Calculations with HSE03, performed in VASP 6.6.1, provide the electron affinity and minimum direct gap of the 14 films with (11-20) faces gathered in the following table. Before these calculations, the crystal structures had been relaxed with r2SCAN.

```
crystal,crystal structure,film,electron affinity (eV),minimum direct gap (eV)
AlGaPN(11-20),P3m1,7.0 Å,3.715,1.88
Cd2PCl(11-20),P3m1,4.3 Å,3.492,2.88
InSb(11-20),wurtzite,4.6 Å,3.501,1.82
Ga5Sb2As2P(11-20),R3m,6.2 Å,4.592,0.74
SnPb4TeS4(11-20),R3m,4.2 Å,3.065,1.77
AlGaIn3P5(11-20),R3m,6.1 Å,4.579,1.22
Al3GaInP5(11-20),R3m,7.8 Å,4.012,2.13
MgZnO2(11-20),R3m,4.8 Å,3.067,3.31
CdHgSeS(11-20),R3m,4.2 Å,3.873,2.20
Ge4SnTe4Se(11-20),R3m,6.3 Å,4.258,1.04
Al2In3As5(11-20),R3m,4.2 Å,3.447,2.38
Cd2HgTeS2(11-20),P3m1,6.4 Å,3.892,1.95
ZnHgTeSe(11-20),P3m1,8.6 Å,4.158,1.70
ScCuTe2(11-20),P3m1,8.5 Å,3.702,1.68
```

The electron affinity and the minimum direct gap broadly move in opposite directions: where the electron affinity is larger, the minimum direct gap is usually smaller. An example of an exception is provided by CdHgSeS(11-20) and SnPb4TeS4(11-20). The electron affinity is larger for CdHgSeS(11-20) (3.873 eV) than for SnPb4TeS4(11-20) (3.065 eV), but the minimum direct gap is larger for CdHgSeS(11-20), at 2.20 eV against 1.77 eV.

The minimum direct gap ranges from 0.74 eV for Ga5Sb2As2P(11-20) to 3.31 eV for MgZnO2(11-20). Although the electron affinity of Cd2PCl(11-20) (3.492 eV) is close to that of InSb(11-20) (3.501 eV), the minimum direct gap is quite different: 2.88 eV for Cd2PCl(11-20) against 1.82 eV for InSb(11-20).